**Table of lattice parameter b, net spin moment per atom and formation energy: crystals of space group Cmmm that contain europium**

For this sheet I ran PBEsol calculations in VASP on 7 crystals of space group Cmmm that contain europium. The table gives the resulting lattice parameter b, net spin moment per atom and formation energy.

```
crystal,b (Å),net moment per atom (μB),formation energy (eV/atom)
SrEu,6.339,0.00,0.04
Ba3EuSi8,9.640,0.57,-0.41
EuAg3Au2,9.551,1.18,-0.30
EuAg3Hg2,9.678,1.18,-0.22
EuCd2Ag3,9.681,1.18,-0.22
EuAg4Au,9.652,1.18,-0.24
Li2EuAg3,9.817,1.20,-0.23
```

Among these crystals, the lattice parameter b of Li2EuAg3 is largest, at 9.817 Å, while that of SrEu is smallest, at 6.339 Å. In most cases, the crystal with the larger lattice parameter b also has the larger net spin moment per atom. Not every pair follows this. For Ba3EuSi8 the lattice parameter b is 9.640 Å and for EuAg3Au2 it is 9.551 Å, so Ba3EuSi8 has the larger lattice parameter b, yet the net spin moment per atom of Ba3EuSi8, 0.57 μB, is smaller than that of EuAg3Au2, 1.18 μB. For Ba3EuSi8 the lattice parameter b is 9.640 Å, for EuAg3Au2 it is 9.551 Å, nearly the same value. The net spin moment per atom, in contrast, is 0.57 μB for Ba3EuSi8 and 1.18 μB for EuAg3Au2.